The band gaps shown for these 15 crystals that contain oxygen are calculated values, obtained with rSCAN in GPAW 26.7.0. Before these calculations, the crystal structures were relaxed with r2SCAN. Mean atomic masses are fixed by the formula alone and are not outputs of the calculations.

| crystal | structure | band gap (eV) | mean atomic mass (u) |
|---|---|---|---|
| SiO2 | C222_1 | 6.34 | 20 |
| BeSeO4 | I-4 | 5.19 | 25 |
| TiGe2O6 | C222 | 4.71 | 32 |
| LaYAl2O6 | I-42m | 4.15 | 38 |
| SiGeO4 | Pnc2 | 4.09 | 27 |
| YScO3 | P3m1 | 4.08 | 36 |
| Lu2TaNbO8 | P2 | 3.98 | 63 |
| BeTeO4 | I-4 | 3.51 | 33 |
| HfPbO3 | P4mm | 2.65 | 87 |
| BaTiO3 | Amm2 | 2.64 | 47 |
| SrCu2O2 | I4_1/amd | 2.10 | 49 |
| AlCuMo2O8 | P2 | 0.61 | 34 |
| PbO | CsCl type | 0.00 | 112 |
| Nb3VO8 | Cmmm | 0.00 | 38 |
| TiNbW2O8 | Pmmm | 0.00 | 53 |

In most rows, mean atomic mass and band gap pull in opposite directions: a higher mean atomic mass usually comes with a smaller band gap. The rule does not hold for every pair. Lu2TaNbO8 has a higher mean atomic mass than AlCuMo2O8 (63 u against 34 u), yet a larger band gap (3.98 eV against 0.61 eV). The same holds for HfPbO3 compared with Nb3VO8. Although HfPbO3 has a higher mean atomic mass (87 u versus 38 u), its band gap of 2.65 eV is larger than the value of 0.00 eV for Nb3VO8. Those that contain niobium, 3 in all, reach a mean band gap of 1.33 eV, while the remaining crystals average 3.34 eV.